### Maximum zone-centre phonon frequency without LO shift, minimum direct gap and density of crystals that contain silicon

The table lists the maximum zone-centre phonon frequency without LO shift, minimum direct gap and density of 16 crystals that contain silicon, calculated with r2SCAN in the unnamed code.

| crystal | structure | max. phonon at Γ, no LO shift (cm⁻¹) | minimum direct gap (eV) | density (g/cm³) |
|---|---|---|---|---|
| Si5Ge7 | C2 | 467.49 | 0.9 | 4.163 |
| Sr2SiGeN4 | I-4 | 860.78 | 4.1 | 5.026 |
| HfSi5Ge6 | C2 | 394.64 | 0.8 | 4.619 |
| Sr2SiGeO6 | Fm-3m | 825.40 | 2.1 | 5.958 |
| BaNa2SiSe4 | I-42m | 406.97 | 2.7 | 3.890 |
| SiGe2 | P-3m1 | 405.50 | 1.0 | 4.402 |
| HfSiSn2O8 | Cmmm | 822.05 | 3.0 | 7.172 |
| SiGeSn2O8 | I-4m2 | 969.67 | 2.5 | 5.868 |
| SiSn2PbO8 | Cmmm | 786.35 | 0.9 | 7.347 |
| ZnSiO3 | C2/m | 927.47 | 3.6 | 4.978 |
| SiO2 | Pa-3 | 832.43 | 5.4 | 4.550 |
| Si6GeC5 | P31m | 811.76 | 1.9 | 3.543 |
| Si4Sn | C2/m | 494.29 | 0.6 | 3.381 |
| Ti2Pt2SiGe | P-4m2 | 342.67 | 1.1 | 9.452 |
| Mg2SiO4 | spinel | 832.56 | 6.0 | 3.567 |
| GaAuSiSe4 | I-4 | 410.69 | 1.6 | 5.800 |

Of all entries, Mg2SiO4 has the largest minimum direct gap, at 6.0 eV, and Si4Sn the smallest minimum direct gap, at 0.6 eV. As a rule, the minimum direct gap is larger where the maximum zone-centre phonon frequency without LO shift is higher. Si4Sn runs against this tendency: its maximum zone-centre phonon frequency without LO shift is higher than that of Ti2Pt2SiGe (494.29 cm⁻¹ against 342.67 cm⁻¹), yet its minimum direct gap is smaller (0.6 eV against 1.1 eV). With 822.05 cm⁻¹ and 832.43 cm⁻¹, HfSiSn2O8 and SiO2 almost match in maximum zone-centre phonon frequency without LO shift, yet they reach a minimum direct gap of 3.0 eV and 5.4 eV. Crystals that contain oxygen, 7 in this table, reach a mean minimum direct gap of 3.4 eV, while the others average 1.6 eV.